# Crystals of the CsCl type: calculated lattice parameter a, density and maximum zone-centre phonon frequency without LO shift

We have now completed PET-OMat-S calculations in UPET for 10 crystals of the CsCl type, and the table below gives the resulting lattice parameter a, density and maximum zone-centre phonon frequency without LO shift for each of them.

| crystal | a (Å) | density (g/cm³) | max. phonon at Γ, no LO shift (cm⁻¹) |
|---|---|---|---|
| EuCu | 3.6377 | 7.43 | 113.7 |
| InCu | 3.2791 | 8.40 | 118.0 |
| CuAg | 3.0940 | 9.61 | 183.3 |
| CoPt | 3.0043 | 15.56 | 187.2 |
| ThP | 3.5516 | 9.75 | 187.7 |
| VCu | 2.9622 | 7.31 | 205.7 |
| GaRu | 3.0311 | 10.18 | 208.0 |
| TaMo | 3.2298 | 13.65 | 220.7 |
| MnRu | 2.9933 | 9.66 | 221.4 |
| CoB | 2.4811 | 7.58 | 331.9 |

We see no clear relation between the density and the maximum zone-centre phonon frequency without LO shift in this table. The highest density in the table belongs to CoPt (15.56 g/cm³), and the lowest to VCu (7.31 g/cm³). EuCu and VCu have almost the same density (7.43 g/cm³ and 7.31 g/cm³), yet their maximum zone-centre phonon frequency without LO shift differs clearly, at 113.7 cm⁻¹ and 205.7 cm⁻¹. If we group together the 4 crystals that contain copper, their mean density comes to 8.19 g/cm³, while the other crystals average 11.06 g/cm³.